## Results for crystals of space group P-4m2: formation energy, lattice parameter a and band gap

The table below lists the formation energy, lattice parameter a and band gap of 13 crystals of space group P-4m2, which I calculated with r2SCAN+D3(BJ)-ATM in the unnamed plane-wave code.

| crystal | formation energy (eV/atom) | a (Å) | band gap (eV) |
|---|---|---|---|
| LaNbO4 | −3.0771 | 3.613 | 1.7 |
| CdHg3Te4 | −0.2624 | 4.637 | 0.0 |
| CuInS2 | −0.6942 | 3.918 | 0.4 |
| Hg2SeS | −0.2504 | 4.263 | 0.0 |
| Al3CuP2Se2 | −0.7288 | 3.878 | 1.2 |
| Zn3CdTe4 | −0.5320 | 4.369 | 1.6 |
| LuNbO4 | −3.2498 | 3.541 | 1.7 |
| Zn2SeS | −0.9242 | 3.894 | 2.2 |
| In2AsP | −0.3610 | 4.233 | 0.6 |
| ScNbO4 | −3.2584 | 3.486 | 2.3 |
| YNbO4 | −3.2466 | 3.564 | 2.1 |
| Mg3CdTe4 | −0.9129 | 4.572 | 2.5 |
| InCuTe2 | −0.3404 | 4.395 | 0.4 |

With only one element replaced by the next one down its group, the band gap went down each time (ScNbO4 2.3 eV, YNbO4 2.1 eV, LaNbO4 1.7 eV). The formation energy and the band gap tended to move in opposite directions: where the formation energy was higher, the band gap was mostly smaller. One exception was Mg3CdTe4: its formation energy was higher than that of LuNbO4 (−0.9129 eV/atom against −3.2498 eV/atom), yet its band gap was larger (2.5 eV against 1.7 eV).